The table gives calculated values for 11 sheets that contain selenium. It shows the layer spacing, mean nearest-neighbour distance and interlayer binding energy. We used PBE+D3(BJ) in GPAW for all of them.

| crystal | form | layer spacing (Å) | mean nearest-neighbour distance (Å) | binding energy of the two layers (J/m²) |
|---|---|---|---|---|
| TiSeS | turned 180°, S over Ti | 5.890 | 2.45 | 0.48 |
| GeSeS | parallel, Se over Ge | 5.997 | 2.48 | 0.32 |
| ZrSeS | turned 180°, S over Se | 6.457 | 2.60 | 0.28 |
| MoTeSe | parallel, Se over a hollow | 6.627 | 2.60 | 0.55 |
| WSeS | turned 180°, S over Se | 6.806 | 2.45 | 0.38 |
| Ga2SeS | turned 180°, Se over Ga | 7.879 | 2.42 | 0.28 |
| GaInSeS | turned 180°, Se over Ga | 8.112 | 2.51 | 0.29 |
| GaInTeSe | turned 180°, Se over Te | 9.117 | 2.63 | 0.19 |
| Bi2Se3 | parallel, Se over a deeper Se | 9.533 | 2.90 | 0.40 |
| ScBiTeSe2 | parallel, Te over Se | 10.456 | 2.83 | 0.26 |
| Y2Te2Se | parallel, Te over Te | 10.655 | 2.96 | 0.26 |

In most cases, a larger mean nearest-neighbour distance goes with a larger layer spacing. There may be exceptions. GeSeS does not fit the trend when compared with Ga2SeS. It has the larger mean nearest-neighbour distance of the two (2.48 Å and 2.42 Å). However, its layer spacing is smaller (5.997 Å and 7.879 Å). The layer spacing is largest for Y2Te2Se, at 10.655 Å. It is smallest for TiSeS, at 5.890 Å. The 6 crystals that contain sulfur have a mean layer spacing of 6.857 Å. For the rest, the mean is 9.278 Å.